Here is a table of 13 crystals of space group Pc with their volume per atom and shear modulus, all calculated with PET-OMat-S in UPET.

```
crystal,volume per atom (Å³),shear modulus (GPa)
Zn2CdHgTe2Se2,29.888,18
Zn2Cd2Hg2Se3S3,26.131,18
Zn3Cd3Te2Se2S2,27.216,20
MgAs3P,23.002,27
HfSnS4,20.691,36
Ga4SbAs2P,24.436,38
ZnCd2WN4,14.670,42
TaNbAsN,16.526,46
Zn2GeSnN4,12.834,77
HfWO4,11.891,85
HfNbO4,11.535,88
ZrWO4,11.828,95
Zr2TaNbC2N2,11.815,148
```

The volume per atom is largest for Zn2CdHgTe2Se2, with 29.888 Å³, and smallest for HfNbO4, with 11.535 Å³. The shear modulus and the volume per atom broadly run in opposite directions here. A higher shear modulus usually means a smaller volume per atom, though not in every case.

Zn3Cd3Te2Se2S2 and Zn2Cd2Hg2Se3S3 are a case where the trend breaks. Although Zn3Cd3Te2Se2S2 has the higher shear modulus, at 20 GPa versus 18 GPa, its volume per atom is larger, at 27.216 Å³ versus 26.131 Å³. If you take only the 3 crystals that contain selenium, their mean volume per atom is 27.745 Å³. For the others it is 15.923 Å³.